The values in this table were calculated, not taken from elsewhere: effective hole mass, band gap and effective electron mass for 10 crystals that contain tellurium, from GLLB-SC runs in GPAW. All structures had been relaxed with PBE+D3(BJ) first, and the calculations here were done on those.

```
crystal            hole mass (mₑ)  band gap (eV)  electron mass (mₑ)
Mo2TeSe3 (P3m1)              1.17            0.9                0.52
MoTeSe (P6_3mc)              1.08            0.9                0.49
TeF4 (P2_12_12_1)            0.80            6.1                1.49
Sb2TeSeS (R3m)               0.79            0.9                0.32
W4TeS7 (Cm)                  0.77            1.4                0.55
Sc2Te2ICl (P3m1)             0.65            1.8                0.73
W2TeSe3 (P-6m2)              0.57            0.9                0.43
ZrGeTe4 (Cmc2_1)             0.41            0.4                0.30
GaInTeSe (Cm)                0.22            0.8                0.14
Ga2TeSe (P-6m2)              0.14            0.5                0.09
```

The smallest effective hole mass belonged to Ga2TeSe (0.14 mₑ) and the largest effective hole mass to Mo2TeSe3 (1.17 mₑ). Crystals with a larger effective hole mass mostly had a larger effective electron mass as well. This did not hold for MoTeSe compared with Sc2Te2ICl. With a larger effective hole mass of 1.08 mₑ against 0.65 mₑ, MoTeSe still had a smaller effective electron mass, 0.49 mₑ against 0.73 mₑ. The comparison of Mo2TeSe3 with TeF4 was one more case that did not follow the trend. The effective hole mass was larger for Mo2TeSe3, at 1.17 mₑ compared with 0.80 mₑ for TeF4, yet the effective electron mass of Mo2TeSe3 was smaller, at 0.52 mₑ compared with 1.49 mₑ. A close pair in effective hole mass was TeF4 and Sb2TeSeS, at 0.80 mₑ and 0.79 mₑ. Their effective electron mass was not close at all: 1.49 mₑ and 0.32 mₑ.